This page gathers elastic constant C13, elastic constant C44 and formation energy for 9 crystals that contain nitrogen. None of these numbers are measured. They come from MACE-MPA-0 calculations run in MACE.

| crystal | structure | C13 (GPa) | C44 (GPa) | formation energy (eV/atom) |
|---|---|---|---|---|
| Zr4Ti2NbN7 | R-3m | 198.39 | 154.8 | -1.617 |
| TiCr3Mo4N8 | P3m1 | 235.62 | 150.6 | -0.558 |
| Si3N4 | P31c | 120.58 | 124.3 | -1.163 |
| Zr2NbAl3N6 | P3m1 | 140.99 | 122.1 | -1.209 |
| Al2BN3 | P3m1 | 89.98 | 95.0 | -1.072 |
| NbMoN2 | P321 | 233.86 | 64.0 | -0.590 |
| Mn2FeC6N6 | P-31m | 70.15 | 62.1 | 0.102 |
| GaBSbN | P3m1 | 43.08 | 20.8 | 0.062 |
| RbTaCuN2 | P-4m2 | 18.54 | 6.3 | -0.321 |

Mn2FeC6N6 comes out on top in formation energy, at 0.102 eV/atom, while Zr4Ti2NbN7 sits at the bottom with -1.617 eV/atom. Crystals with a higher formation energy tend to have a lower elastic constant C44, though not in every case. An example that breaks the pattern: TiCr3Mo4N8 (formation energy -0.558 eV/atom, elastic constant C44 150.6 GPa) and Zr2NbAl3N6 (formation energy -1.209 eV/atom, elastic constant C44 122.1 GPa). Although the formation energy of TiCr3Mo4N8 is higher, its elastic constant C44 is higher. Another exception is Mn2FeC6N6: it has a higher formation energy than RbTaCuN2 (0.102 eV/atom versus -0.321 eV/atom), but its elastic constant C44 is higher (62.1 GPa versus 6.3 GPa). Averaged over the 3 crystals that contain niobium, the formation energy is -1.139 eV/atom, compared with -0.492 eV/atom for the rest.